### The elastic constant C11, elastic constant C12 and elastic constant C13 of crystals that contain scandium

Using UPET at the PET-MAD-S 1.6 level, we obtain the elastic constant C11, elastic constant C12 and elastic constant C13 for 8 crystals that contain scandium. The table below summarizes them.

| crystal | structure | C11 (GPa) | C12 (GPa) | C13 (GPa) |
|---|---|---|---|---|
| ScAlAs2 | P3m1 | 86.40 | 45.28 | 48 |
| ScAlP2 | P3m1 | 103.33 | 52.27 | 55 |
| Sc2GaN3 | P4/mmm | 426.63 | 59.88 | 124 |
| ScGaAsN | P3m1 | 172.19 | 79.42 | 51 |
| YSc2InN4 | I4/mmm | 330.76 | 92.75 | 113 |
| ScAlN2 | P3m1 | 266.64 | 115.57 | 132 |
| YSc2AlN4 | R3m | 372.99 | 116.39 | 79 |
| ScAl2GaN4 | P3m1 | 318.33 | 117.26 | 112 |

The elastic constant C13 spans a range from 48 GPa for ScAlAs2 to 132 GPa for ScAlN2. A higher elastic constant C13 tends to go with a higher elastic constant C11 in this table. ScAlN2 and YSc2AlN4 depart from the trend. With an elastic constant C13 of 132 GPa, ScAlN2 exceeds YSc2AlN4 (79 GPa), yet the elastic constant C11 of ScAlN2, 266.64 GPa, is lower than that of YSc2AlN4, 372.99 GPa. In the series ScAlN2 132 GPa, ScAlP2 55 GPa, ScAlAs2 48 GPa, one element descends its group and the elastic constant C13 declines with every substitution. The calculations say nothing about whether all of these crystals can be made. Some of them are purely hypothetical.